Each of the 13 films with (11-20) faces that contain selenium in this table has its band gap, ionisation energy and electron affinity from an HSE06@PBE calculation run in GPAW. These calculations start from structures that had already been relaxed with r2SCAN.

| crystal | crystal structure | film | band gap (eV) | ionisation energy (eV) | electron affinity (eV) |
|---|---|---|---|---|---|
| MgCd2Te2Se(11-20) | P3m1 | 6.7 Å | 2.5 | 5.94 | 3.43 |
| Tl3AsSe3(11-20) | R3m | 4.9 Å | 2.4 | 4.90 | 2.50 |
| MgSe(11-20) | wurtzite | 8.4 Å | 3.8 | 6.90 | 3.11 |
| CdSe(11-20) | wurtzite | 6.4 Å | 2.5 | 6.41 | 3.88 |
| Ca2TeSe(11-20) | R3m | 9.5 Å | 3.2 | 5.70 | 2.50 |
| ZnCd2TeSe2(11-20) | P3m1 | 6.6 Å | 2.3 | 6.04 | 3.76 |
| Zn2CdSeS2(11-20) | P3m1 | 7.9 Å | 2.8 | 6.53 | 3.70 |
| MgZnSeS(11-20) | R3m | 8.1 Å | 3.5 | 6.77 | 3.24 |
| ZnHgSeS(11-20) | P3m1 | 4.1 Å | 3.0 | 6.66 | 3.63 |
| CdPbSeS(11-20) | R3m | 6.1 Å | 2.2 | 5.46 | 3.25 |
| Cd2SeS(11-20) | P3m1 | 6.3 Å | 2.7 | 6.54 | 3.85 |
| Pb2SeS(11-20) | R-3m | 8.6 Å | 1.8 | 5.03 | 3.23 |
| ZnCdSe2(11-20) | P3m1 | 10.3 Å | 2.4 | 6.31 | 3.92 |

Sorting the table by band gap reveals a broad trend: crystals with a larger band gap mostly have a higher ionisation energy too. One pair that goes against it is Ca2TeSe(11-20) and CdSe(11-20). Although Ca2TeSe(11-20) has the larger band gap, 3.2 eV compared with 2.5 eV, its ionisation energy of 5.70 eV is lower than the 6.41 eV of CdSe(11-20). No other crystal in the table reaches the band gap of MgSe(11-20), 3.8 eV, and none falls below that of Pb2SeS(11-20), 1.8 eV.